We used Quantum ESPRESSO 7.5 with PBE to calculate the elastic constant C44, elastic constant C33 and mean nearest-neighbour distance of 8 crystals of space group R-3m. The table shows what came out.

| crystal | C44 (GPa) | C33 (GPa) | mean nearest-neighbour distance (Å) |
|---|---|---|---|
| K5AuSb2 | 2.42 | 42.7 | 3.2511 |
| Cs2Rb2PCl | 4.72 | 9.2 | 3.4701 |
| LiHF2 | 9.65 | 192.9 | 1.3740 |
| Li7Ag2N3 | 22.69 | 219.6 | 2.0580 |
| Ba2TeO | 25.29 | 72.1 | 3.0574 |
| ZrHf | 33.33 | 173.4 | 3.1866 |
| GaP | 44.44 | 174.0 | 2.3106 |
| MgGeN2 | 121.47 | 414.5 | 2.0991 |

- The mean nearest-neighbour distance ranges from 1.3740 Å for LiHF2 up to 3.4701 Å for Cs2Rb2PCl.
- When we compare the mean nearest-neighbour distance with the elastic constant C33, we see that a larger mean nearest-neighbour distance usually comes with a lower elastic constant C33.
- One case that goes against this is MgGeN2 compared with LiHF2. With a mean nearest-neighbour distance of 2.0991 Å against 1.3740 Å, MgGeN2 has the larger mean nearest-neighbour distance, but its elastic constant C33 of 414.5 GPa is higher than the 192.9 GPa of LiHF2.
- Li7Ag2N3 (2.0580 Å) and MgGeN2 (2.0991 Å) hardly differ in mean nearest-neighbour distance. Their elastic constants C33, however, are 219.6 GPa and 414.5 GPa.